For 9 crystals of space group I-4m2, band gaps were computed at the WC level with FLEUR, as listed below. Structures were relaxed beforehand with PBEsol. Mean atomic mass needs no calculation. The formula fixes it.

\begin{tabular}{lrr}
\hline
crystal & band gap (eV) & mean atomic mass (u) \\
\hline
Al2GaP3 & 1.5 & 36 \\
Al3SbP2 & 0.9 & 44 \\
MgScS2I & 2.0 & 52 \\
Al2GaAs3 & 1.2 & 58 \\
Al2GaSbAs2 & 0.8 & 66 \\
Al2InSbAs2 & 0.6 & 73 \\
Ag2PdPbO4 & 0.0 & 74 \\
Al2GaSb3 & 0.7 & 81 \\
GeSb2Te2Se2 & 0.0 & 104 \\
\hline
\end{tabular}

The mean atomic mass and the band gap tend to move in opposite directions across the table. Counterexample: MgScS2I, mean atomic mass 52 u, band gap 2.0 eV, against Al2GaP3, mean atomic mass 36 u, band gap 1.5 eV. The mean atomic mass is higher for MgScS2I, the band gap larger.

5 entries contain antimony. Their band gap averages 0.6 eV, compared with 1.2 eV for the others. Down one group, with only one element changed, the band gap falls at each step: Al2GaP3 1.5 eV, Al2GaAs3 1.2 eV, Al2GaSb3 0.7 eV.